The table lists the ionisation energy, electron affinity and minimum direct gap of 6 films with (11-20) faces that contain oxygen. All values were calculated with HSEsol in the unnamed plane-wave code. Relaxed structures were taken from prior PBEsol calculations.

| crystal | crystal structure | film | ionisation energy (eV) | electron affinity (eV) | minimum direct gap (eV) |
|---|---|---|---|---|---|
| YAlO3(11-20) | R-3c | 10.5 Å | 7.64 | 1.979 | 5.660 |
| ScZnAlO4(11-20) | R3m | 8.0 Å | 6.95 | 2.228 | 4.822 |
| MgZn3O4(11-20) | R3m | 6.4 Å | 6.83 | 3.550 | 3.282 |
| InAgO2(11-20) | R-3m | 4.9 Å | 5.81 | 4.021 | 1.786 |
| Mg3ZnO4(11-20) | R-3m | 6.0 Å | 5.69 | 2.731 | 2.964 |
| CuScO2(11-20) | P6_3/mmc | 8.0 Å | 4.85 | 1.439 | 3.416 |

Where the minimum direct gap was larger, the electron affinity was mostly smaller. Not every pair followed it. YAlO3(11-20) had a larger minimum direct gap than CuScO2(11-20) (5.660 eV against 3.416 eV), but an electron affinity of 1.979 eV, which was larger than the 1.439 eV of CuScO2(11-20). The electron affinity was largest for InAgO2(11-20) and smallest for CuScO2(11-20), with values of 4.021 eV and 1.439 eV.